## Calculated band gap, ionisation energy and electron affinity for films that contain lithium

The table lists the band gap, ionisation energy and electron affinity of 12 films that contain lithium, calculated with HSE06@PBE in GPAW. Before these calculations, the structures had been relaxed with PBE.

```
crystal         crystal structure    film  band gap (eV)  ionisation energy (eV)  electron affinity (eV)
Na2LiF3(10-10)              P-3m1  11.0 Å          7.186                    8.51                   1.325
LiTaO3(11-20)                 R-3   5.3 Å          5.832                    8.21                   2.373
LiGaS2(110)                 I-42d  10.0 Å          3.817                    7.08                   3.265
LiGaO2(110)                P4/mmm   6.4 Å          2.015                    6.95                   4.933
CsLiBr2(100)               P4/nmm  10.5 Å          5.356                    6.89                   1.531
LiAlS2(11-20)                 R3m   9.5 Å          3.189                    6.67                   3.482
LiInO2(001)              I4_1/amd   9.5 Å          2.423                    6.45                   4.024
LiI(110)                rock salt  10.6 Å          4.473                    6.42                   1.942
Li2ZrO3(010)                 C2/c   4.5 Å          3.637                    5.86                   2.221
LiBeAs(100)                P4/nmm   9.4 Å          1.704                    4.55                   2.845
Li4IN(11-20)                 R-3m   5.8 Å          2.690                    4.48                   1.790
CaLiAs(10-10)               P-62m  18.6 Å          1.455                    3.34                   1.889
```

Of the crystals listed, Na2LiF3(10-10) has the highest ionisation energy, at 8.51 eV, and CaLiAs(10-10) the lowest, at 3.34 eV. Where the band gap is larger, the ionisation energy is usually higher as well. LiI(110) runs against this: its band gap is larger than that of LiGaO2(110) (4.473 eV against 2.015 eV), yet its ionisation energy is lower (6.42 eV against 6.95 eV). CsLiBr2(100) and LiGaS2(110) form a further exception: CsLiBr2(100) has the larger band gap (5.356 eV against 3.817 eV), yet its ionisation energy is lower than that of LiGaS2(110) (6.89 eV against 7.08 eV).